### Minimum direct gaps for a set of crystals of two elements

Calculated minimum direct gaps are given for 14 crystals of two elements, using G0W0@PBE as implemented in VASP 6.6.1. Prior to these calculations, the geometries were relaxed using PBEsol. Mean atomic mass is derived from composition, not from the calculations.

<table>
<tr><th>crystal</th><th>structure</th><th>minimum direct gap (eV)</th><th>mean atomic mass (u)</th></tr>
<tr><td>TlCl</td><td>Cmcm</td><td>3.5</td><td>120</td></tr>
<tr><td>RbTe</td><td>Pbam</td><td>2.3</td><td>107</td></tr>
<tr><td>Cs2Se3</td><td>Cmc2_1</td><td>1.8</td><td>101</td></tr>
<tr><td>CsF</td><td>rock salt</td><td>8.6</td><td>76</td></tr>
<tr><td>ZnSe</td><td>P6_222</td><td>1.6</td><td>72</td></tr>
<tr><td>HfO2</td><td>I4_1/amd</td><td>6.6</td><td>70</td></tr>
<tr><td>Cu2Se</td><td>Pn-3m</td><td>2.2</td><td>69</td></tr>
<tr><td>Ca2Ge</td><td>antifluorite</td><td>1.2</td><td>51</td></tr>
<tr><td>ZrO2</td><td>Pca2_1</td><td>5.5</td><td>41</td></tr>
<tr><td>ZrO2</td><td>P4_2/nmc</td><td>5.7</td><td>41</td></tr>
<tr><td>Si11Ge</td><td>Pmm2</td><td>1.1</td><td>32</td></tr>
<tr><td>Al2S3</td><td>R-3c</td><td>3.9</td><td>30</td></tr>
<tr><td>TiO2</td><td>P2_1/c</td><td>3.6</td><td>27</td></tr>
<tr><td>SiO2</td><td>Fd-3m</td><td>8.5</td><td>20</td></tr>
</table>

Across the set, minimum direct gap spans 1.1 eV (Si11Ge) to 8.6 eV (CsF). No clear relation between minimum direct gap and mean atomic mass is apparent in this table.